## Point defects in crystals that contain ruthenium: defect formation energy and density of states near the Fermi level

The table lists the defect formation energy and density of states near the Fermi level of 7 point defects in crystals that contain ruthenium. All values were calculated with PBE in SIESTA 5.4.2.

<table>
<tr><th>crystal</th><th>crystal structure</th><th>defect</th><th>defect formation energy (eV)</th><th>DOS within 0.4 eV of the Fermi level (states/eV per atom)</th></tr>
<tr><td>RuMo</td><td>WC type</td><td>Mo-on-Ru antisite, cell of 36 atoms</td><td>0.97</td><td>0.991</td></tr>
<tr><td>IrRu</td><td>R-3m</td><td>Ru-on-Ir antisite, cell of 32 atoms</td><td>0.06</td><td>0.982</td></tr>
<tr><td>CaRuN2</td><td>R3m</td><td>Ca vacancy, cell of 27 atoms</td><td>2.55</td><td>0.564</td></tr>
<tr><td>TaRuN</td><td>P4/nmm</td><td>Ta-on-Ru antisite, cell of 24 atoms</td><td>-1.74</td><td>0.557</td></tr>
<tr><td>RuWN2</td><td>P3m1</td><td>Ru vacancy, cell of 35 atoms</td><td>1.37</td><td>0.549</td></tr>
<tr><td>Al2CuRu</td><td>P4/mmm</td><td>Ru-on-Cu antisite, cell of 32 atoms</td><td>-1.10</td><td>0.288</td></tr>
<tr><td>RuSi</td><td>CsCl type</td><td>H interstitial, cell of 33 atoms</td><td>1.70</td><td>0.193</td></tr>
</table>

Knowing the density of states near the Fermi level of a crystal in this table does not help predict its defect formation energy. The Ta-on-Ru antisite in TaRuN and the Ru vacancy in RuWN2 are almost equal in density of states near the Fermi level. They are far apart in defect formation energy: -1.74 eV against 1.37 eV. Their values of density of states near the Fermi level are 0.557 states/eV per atom and 0.549 states/eV per atom.

The defects considered here carry no charge. Atoms removed or added are exchanged with the pure elements.